**Comparing maximum atomic spin moment and gap between filled and empty levels among point defects in crystals that contain titanium**

The table below lists the calculated maximum atomic spin moment and gap between filled and empty levels of 8 point defects in crystals that contain titanium, obtained with PW91 in SIESTA. The geometries were taken from an earlier relaxation carried out with PBEsol.

| crystal | crystal structure | defect | max. spin moment of an atom (μB) | gap between filled and empty levels (eV) |
|---|---|---|---|---|
| Zr3Ti2Pb5O15 | Cm | Ga-doped, cell of 25 atoms | 0.581 | 0.392 |
| ZrHfTi2O8 | I-4m2 | Ti vacancy (site 2 of 2), cell of 35 atoms | 0.724 | 0.264 |
| TiSi3O8 | Immm | P-doped, cell of 36 atoms | 0.685 | 0.168 |
| Ti3VO8 | Cm | V interstitial, cell of 37 atoms | 2.123 | 0.042 |
| HfTiO4 | P2_1 | 12.5% Nb | 0.177 | 0.000 |
| TiCoAs | half-Heusler | Ti vacancy, cell of 23 atoms | 0.540 | 0.000 |
| TiO2 | Pbcn | Ti vacancy, cell of 23 atoms | 0.641 | 0.000 |
| Ti2CoNiO6 | R3 | Co-on-Ti antisite (site 1 of 2), cell of 40 atoms | 2.607 | 0.000 |

Within this table, the maximum atomic spin moment and the gap between filled and empty levels show no clear relation to each other.